Results for point defects in crystals that contain phosphorus: density of states near the Fermi level and maximum shift of a host atom

The table below gives the density of states near the Fermi level and maximum shift of a host atom of 11 point defects in crystals that contain phosphorus, as calculated with PBEsol in the unnamed code.

```
crystal	crystal structure	defect	DOS within 0.4 eV of the Fermi level (states/eV per atom)	max. shift of a host atom (Å)
NbAsP	C2/m	As-on-Nb antisite, cell of 36 atoms	0.3	0.24
GaAlP2	P4/mmm	Al-on-P antisite (next to 4 Al and 2 Ga), cell of 32 atoms	0.4	0.19
TaAsP	C2/m	As-on-Ta antisite, cell of 36 atoms	0.2	0.22
MnNiP	P-62m	Ni vacancy, cell of 26 atoms	0.7	0.12
Nb8As3P5	Cm	As interstitial, cell of 33 atoms	0.4	1.93
AlGa3P2N2	P3m1	Al-on-Ga antisite (site 1 of 3), +2.4% biaxial strain in the (0001) plane, cell of 32 atoms	0.1	0.06
TaNbP2	Imm2	Nb-on-Ta antisite, cell of 32 atoms	0.3	0.00
GaNi7P2	I4/mmm	Ni vacancy (10-fold site), cell of 49 atoms	0.5	0.08
CrAsP	C2/m	P-on-As antisite, cell of 36 atoms	0.4	0.05
Fe3P	I-4	Fe-on-P antisite, cell of 32 atoms	1.0	0.06
In6PN5	P3m1	N vacancy (site 3 of 5), cell of 35 atoms	0.1	0.69
```

When the crystals are compared by density of states near the Fermi level and by maximum shift of a host atom, no clear connection between the two is found.